### Calculated effective hole mass and lattice parameter a for crystals of space group P3m1

The table below gives effective hole mass and lattice parameter a for 11 crystals of space group P3m1, all calculated with vdW-DF-C09 using SIESTA 5.4.2.

```
crystal     hole mass (mₑ)  a (Å)
W2Se3S               0.786   3.26
GaBP2                0.322   3.52
Al4Se3S              0.422   3.71
ScGe2SbS5            0.559   3.80
Zn2SeS               0.381   3.88
Al6AsP5              0.398   3.91
ScGe2SbSe5           0.406   3.96
CdZnS2               0.459   3.96
Al3As2P              0.268   4.00
In4Se3S              0.109   4.00
ScGe2SbTe5           0.086   4.21
```

Of all entries, W2Se3S has the largest effective hole mass, at 0.786 mₑ, and ScGe2SbTe5 has the smallest, at 0.086 mₑ. Sorting by effective hole mass puts the crystals roughly, but not exactly, in order of falling lattice parameter a.

One case against the trend: for CdZnS2 the effective hole mass is 0.459 mₑ and the lattice parameter a is 3.96 Å, for GaBP2 the effective hole mass is 0.322 mₑ and the lattice parameter a is 3.52 Å. The larger effective hole mass here comes with the larger lattice parameter a. Down the group, the effective hole mass falls each time: ScGe2SbS5 0.559 mₑ, ScGe2SbSe5 0.406 mₑ, ScGe2SbTe5 0.086 mₑ.